**A survey of electronic permittivity, birefringence, maximum zone-centre phonon frequency without LO shift and mean nearest-neighbour distance in crystals that contain potassium**

Below, 7 crystals that contain potassium are compared by their electronic permittivity, birefringence, maximum zone-centre phonon frequency without LO shift and mean nearest-neighbour distance, each calculated with PBEsol as implemented in VASP.

| crystal | structure | electronic relative permittivity | birefringence, extraordinary less ordinary index | max. phonon at Γ, no LO shift (cm⁻¹) | mean nearest-neighbour distance (Å) |
|---|---|---|---|---|---|
| CsKS | P4/nmm | 3.8 | 0.0637 | 186.73 | 3.2036 |
| K3TaO8 | I-42m | 2.8 | 0.0150 | 902.80 | 1.8399 |
| KNa2AsO4 | I-42m | 2.6 | 0.0090 | 774.68 | 1.9988 |
| K3NbO8 | I-42m | 2.8 | 0.0006 | 912.93 | 1.8321 |
| KI | rock salt | 2.9 | 0.0000 | 99.19 | 3.5074 |
| K2TaPO6 | Fm-3m | 4.9 | 0.0000 | 875.55 | 1.9495 |
| KNbO3 | R-3 | 3.9 | -0.3542 | 771.83 | 2.0565 |

The two orderings mirror each other completely: ranked by maximum zone-centre phonon frequency without LO shift, the crystals appear in the reverse order of their ranking by mean nearest-neighbour distance. The mean nearest-neighbour distance spans from 1.8321 Å for K3NbO8 up to 3.5074 Å for KI.